Using VASP 6.6.1 at the PBEsol level, we obtain the cohesive energies for 8 crystals of space group P3m1. The table below summarizes them. All structures enter these calculations after a prior relaxation with HSE06. The column of mean atomic masses follows from the formulas and owes nothing to the calculations.

```
crystal	cohesive energy (eV/atom)	mean atomic mass (u)
MgZnO2	4.6	30
AlB2SbP2	4.7	39
MgZnS2	3.6	38
AlAgS2	4.1	50
AlB2SbAs2	4.4	53
AlAuS2	4.2	72
MgCdS2	3.4	50
AgGaS2	3.6	60
```

- Across the table, the mean atomic mass and the cohesive energy vary without a recognizable pattern.
- AlB2SbP2 shows the highest cohesive energy in the table (4.7 eV/atom), while MgCdS2 shows the lowest (3.4 eV/atom).
- The 5 crystals that contain sulfur have a mean cohesive energy of 3.8 eV/atom, the others one of 4.6 eV/atom.